**Comparison of mean nearest-neighbour distance and Young's modulus across crystals that contain gallium**

The table below lists the mean nearest-neighbour distance and Young's modulus of 12 crystals that contain gallium, all calculated with PBEsol in the unnamed plane-wave code.

```
crystal       structure  mean nearest-neighbour distance (Å)  Young's modulus (GPa)
MgGaInO4           Imma                               2.0247                    176
Ba2GaOsO6         Fm-3m                               2.1460                    223
YGa4N5             C2/m                               2.0650                    257
Ga6As5P            P3m1                               2.4229                    110
Ga6SbAs5           P3m1                               2.4617                     96
AlGaAsP              Pm                               2.3838                    113
GaInN2           P4/mmm                               2.2331                    288
GaBP2            Pmc2_1                               2.0695                    206
Al2GaIn2B3P8         Pm                               2.1649                    142
ScAl2Ga3As6        P31m                               2.4642                     69
GaInO3         P6_3/mmc                               1.9906                    202
AlGa2In2P5          R3m                               2.3910                    104
```

Broadly speaking, crystals whose mean nearest-neighbour distance is larger mostly have a lower Young's modulus. Comparing GaInN2 and MgGaInO4 shows an exception. The mean nearest-neighbour distance is larger for GaInN2 (2.2331 Å) than for MgGaInO4 (2.0247 Å). The Young's modulus, however, is higher for GaInN2 (288 GPa) than for MgGaInO4 (176 GPa). The Young's modulus is highest for GaInN2 and lowest for ScAl2Ga3As6, at 288 GPa and 69 GPa respectively. Averaged over the 4 entries that contain arsenic, the Young's modulus comes to 97 GPa, against 200 GPa for the remaining crystals.